**Crystals that contain molybdenum, volume per atom, minimum optical phonon frequency and formation energy from calculation**

The table lists the calculated volume per atom, minimum optical phonon frequency and formation energy of 16 crystals that contain molybdenum, obtained with PET-OMat-S in UPET.

```
crystal    structure  volume per atom (Å³)  min. optical phonon at Γ (cm⁻¹)  formation energy (eV/atom)
TaNbMo2C2       P3m1                  13.3                               62                      -0.369
Al2Mo         I4/mmm                  15.4                              242                      -0.122
W3Mo5N8        P-3m1                  10.2                               57                      -0.420
HfMo2Si2      I4/mmm                  16.4                               86                      -0.318
MoSiGe        Pmn2_1                  15.2                              115                      -0.243
Hf2MoN3         Immm                  11.2                             -134                      -1.317
TiVMoN3         Imm2                   9.5                             -196                      -1.008
TaNbMo2         Cmmm                  16.9                               84                      -0.076
Ta2InMo      Heusler                  18.2                               85                       0.253
NbMo7N8         P3m1                  10.2                              -69                      -0.550
KCuMoN2        P-4m2                  16.6                               45                       0.023
Nb3Mo3CN5       P4mm                  10.6                               39                      -0.585
ZrMoCN          P3m1                  11.2                              152                      -0.746
TiCo8Mo3       P-4m2                  12.0                              -46                      -0.052
WMo2           P-3m1                  15.9                              175                      -0.008
VMoSi2          Cmmm                  13.7                             -132                      -0.163
```

The volume per atom ranges from 9.5 Å³ for TiVMoN3 to 18.2 Å³ for Ta2InMo. Volume per atom and formation energy tend to rise together, a larger volume per atom mostly going with a higher formation energy.

HfMo2Si2 departs from this: its volume per atom is larger than that of TiCo8Mo3 (16.4 Å³ against 12.0 Å³), yet its formation energy is lower (-0.318 eV/atom against -0.052 eV/atom). Crystals that contain nitrogen, 7 in number, average a volume per atom of 11.4 Å³, the others 15.2 Å³. By convention, the table gives imaginary phonon frequencies as negative numbers, and a structure showing one is unstable in this form.